The table below gives the density of states near the Fermi level and Fermi velocity of 10 crystals of two elements, as calculated with LDA+SOC in FLEUR. Before these calculations, the structures were relaxed with PBE. The column with the mean atomic mass is given by the formula alone and is not a calculated result.

```
crystal  structure  DOS within 0.2 eV of the Fermi level (states/eV per atom)  mean atomic mass (u)  mean Fermi velocity (×10⁵ m/s)
IrTe2    CdI2 type                                                        0.6                 149.1                             4.9
TiSi          Cmmm                                                        0.6                  38.0                             4.1
LaGa2       P6/mmm                                                        0.6                  92.8                             4.6
NbSi          Cmmm                                                        0.5                  60.5                             6.9
ZrAs     rock salt                                                        0.5                  83.1                             7.2
PdSe     NiAs type                                                        0.5                  92.7                             4.3
HfSi          Cmmm                                                        0.5                 103.3                             4.7
NbB2        P6/mmm                                                        0.3                  38.2                             8.1
ZrSi     rock salt                                                        0.2                  59.7                             4.1
NbN      NiAs type                                                        0.2                  53.5                             4.5
```

Within this table, the mean atomic mass gives no clear indication of the Fermi velocity.